Each row of the table is one of 9 films with (10-10) faces. The columns give the electron affinity, ionisation energy and band gap from LDA calculations. GPAW was used for all of them. The geometries come from an earlier relaxation with PBEsol.

```json
[
  {"crystal": "K2GeF6(10-10)", "crystal structure": "P-3m1", "film": "19.5 Å", "electron affinity (eV)": 1.87, "ionisation energy (eV)": 7.68, "band gap (eV)": 5.8},
  {"crystal": "Al5GaN6(10-10)", "crystal structure": "–", "film": "9 Å, Al at the surface", "electron affinity (eV)": 3.28, "ionisation energy (eV)": 6.14, "band gap (eV)": 2.9},
  {"crystal": "GeSn(10-10)", "crystal structure": "wurtzite", "film": "7.5 Å, H-capped", "electron affinity (eV)": 3.92, "ionisation energy (eV)": 4.65, "band gap (eV)": 0.7},
  {"crystal": "Al2Ga2In2Sb3As3(10-10)", "crystal structure": "–", "film": "7 Å, Sb at the surface", "electron affinity (eV)": 3.96, "ionisation energy (eV)": 4.12, "band gap (eV)": 0.2},
  {"crystal": "Sn(10-10)", "crystal structure": "P6_3/mmc", "film": "8.0 Å, H-capped", "electron affinity (eV)": 3.98, "ionisation energy (eV)": 4.55, "band gap (eV)": 0.6},
  {"crystal": "SiO2(10-10)", "crystal structure": "P3_121", "film": "10.0 Å", "electron affinity (eV)": 4.01, "ionisation energy (eV)": 8.01, "band gap (eV)": 4.0},
  {"crystal": "Al4As3P(10-10)", "crystal structure": "–", "film": "14 Å, P at the surface", "electron affinity (eV)": 4.05, "ionisation energy (eV)": 5.56, "band gap (eV)": 1.5},
  {"crystal": "GaN(10-10)", "crystal structure": "wurtzite", "film": "11.0 Å", "electron affinity (eV)": 4.33, "ionisation energy (eV)": 6.06, "band gap (eV)": 1.7},
  {"crystal": "CdTe(10-10)", "crystal structure": "wurtzite", "film": "15.8 Å", "electron affinity (eV)": 4.46, "ionisation energy (eV)": 5.45, "band gap (eV)": 1.0}
]
```

The electron affinity does not follow the band gap in any clear way. Neither rises nor falls with the other. The largest electron affinity in the table is that of CdTe(10-10). The smallest is that of K2GeF6(10-10).